Crystals that contain sulfur: density and mean nearest-neighbour distance

For 9 crystals that contain sulfur, the density and mean nearest-neighbour distance were calculated in GPAW at the PBE level and are listed in the table. Only the mean atomic mass is not a calculated value. It is derived from the formula.

```
crystal	density (g/cm³)	mean atomic mass (u)	mean nearest-neighbour distance (Å)
LiCrSeS (R3m)	4.085	42	2.500
HfS2 (I-42d)	4.130	81	2.403
KLuS2 (R-3m)	4.603	70	2.836
CuAgS2 (P2_1/c)	4.922	59	2.325
InTl2SbS4 (I-42m)	5.358	97	2.683
ZnPbSeS (P3m1)	5.478	96	2.533
Sb2TeS2 (I4/mmm)	5.596	87	2.868
ZrHf2S6 (P-3m1)	5.834	71	2.694
TaTeS (F-43m)	7.546	114	2.596
```

The density is highest for TaTeS and lowest for LiCrSeS, with values of 7.546 g/cm³ and 4.085 g/cm³. The density mostly follows the mean atomic mass. A crystal whose mean atomic mass is higher usually also has a higher density.

An exception appears with InTl2SbS4, whose mean atomic mass of 97 u exceeds that of ZrHf2S6 (71 u). Its density, 5.358 g/cm³, is nevertheless lower than that of ZrHf2S6, 5.834 g/cm³. Volume per atom explains why InTl2SbS4 is less dense than ZrHf2S6. It is 29.97 Å³ for InTl2SbS4 and 20.26 Å³ for ZrHf2S6, a large enough gap to offset the heavier atoms of InTl2SbS4.

PBE typically overestimates volumes by a small amount, so the densities it gives are slightly underestimated.